Listed below are the volume per atom and band gap of 10 crystals of space group R-3m that contain selenium. The values were calculated with Quantum ESPRESSO 7.5 at the LDA level. Unlike the other quantities, the mean atomic mass is fixed by the chemical formula and requires no calculation.

| crystal | mean atomic mass (u) | volume per atom (Å³) | band gap (eV) |
|---|---|---|---|
| Sb2Se3 | 96 | 25.4 | 0.00 |
| Sn3Pb4Se7 | 124 | 26.6 | 0.00 |
| NaInSe2 | 74 | 22.8 | 0.91 |
| Rb2CdSe2O6 | 49 | 16.1 | 4.02 |
| TaSe2 | 113 | 20.9 | 0.00 |
| Cs2CdSe2O6 | 57 | 17.4 | 3.90 |
| Na2CdSe2O6 | 37 | 13.9 | 3.84 |
| Ge2SeS | 64 | 19.7 | 0.00 |
| KYSe2 | 71 | 26.9 | 1.63 |
| K2CdSe2O6 | 40 | 15.1 | 4.01 |

In most cases, the band gap is smaller where the mean atomic mass is higher. This tendency is not followed by NaInSe2 and Ge2SeS. Although the mean atomic mass of NaInSe2 is higher (74 u against 64 u), its band gap of 0.91 eV is larger than the 0.00 eV of Ge2SeS. Rb2CdSe2O6 and Na2CdSe2O6 do not follow the tendency either. With 49 u against 37 u, the mean atomic mass of Rb2CdSe2O6 is higher, but its band gap is larger (4.02 eV against 3.84 eV). For the series Na2CdSe2O6 3.84 eV, K2CdSe2O6 4.01 eV, Rb2CdSe2O6 4.02 eV, Cs2CdSe2O6 3.90 eV, obtained by moving one element down its group, the steps in band gap do not all have the same sign.